# Results for crystals of three elements: longitudinal speed of sound, shear modulus, elastic constant C13 and elastic constant C33

We ran PET-OMat-S calculations in UPET for 18 crystals of three elements, and the table shows the resulting longitudinal speed of sound, shear modulus, elastic constant C13 and elastic constant C33.

| crystal | longitudinal speed of sound (km/s) | shear modulus (GPa) | C13 (GPa) | C33 (GPa) |
|---|---|---|---|---|
| TiPdTe4 (P-3m1) | 2.67 | 11.9 | 25.0 | 31.35 |
| Cd4HgTe5 (I-4) | 2.94 | 12.7 | 28.9 | 43.54 |
| CaP2C (R-3m) | 4.65 | 6.0 | 26.4 | 59.34 |
| SiGe2Pb3 (P3m1) | 3.28 | 23.9 | 20.5 | 79.79 |
| Cu3TeSe (P4mm) | 3.75 | 24.3 | 51.3 | 101.48 |
| MnZn2Au (P4/mmm) | 3.76 | 37.7 | 88.2 | 123.67 |
| Ge2SeS (P4/mmm) | 4.81 | 34.3 | 23.7 | 160.51 |
| MgSnN2 (P-4m2) | 6.45 | 63.7 | 91.5 | 169.83 |
| CuPd2Sn (P4/mmm) | 4.33 | 45.5 | 117.4 | 182.57 |
| ThGa2Ru2 (I4/mmm) | 4.14 | 29.0 | 95.4 | 213.13 |
| AlCo6Mo (P4/mmm) | 6.02 | 96.8 | 153.4 | 250.01 |
| Fe3Co2Pt (P4/mmm) | 5.17 | 74.9 | 162.3 | 252.09 |
| Co2Cu2N (P4/mmm) | 5.70 | 64.1 | 123.8 | 286.56 |
| TiSiC2 (P-4m2) | 8.29 | 49.5 | 128.7 | 286.86 |
| NiCuRu (P3m1) | 5.66 | 92.0 | 112.8 | 335.74 |
| ZrGeN2 (P4/mmm) | 6.62 | 79.6 | 105.2 | 346.19 |
| NiReP (P-62m) | 5.55 | 101.0 | 161.6 | 395.74 |
| ZrCrN2 (P4/mmm) | 7.53 | 125.8 | 101.5 | 421.25 |

Crystals with a higher longitudinal speed of sound tend to have a higher elastic constant C33 as well, though not in every case. One exception is MgSnN2. Its longitudinal speed of sound is higher than that of Fe3Co2Pt (6.45 km/s against 5.17 km/s), yet its elastic constant C33 is lower (169.83 GPa against 252.09 GPa). If you sort by longitudinal speed of sound, TiSiC2 comes out on top with 8.29 km/s, while TiPdTe4 sits at the bottom with 2.67 km/s.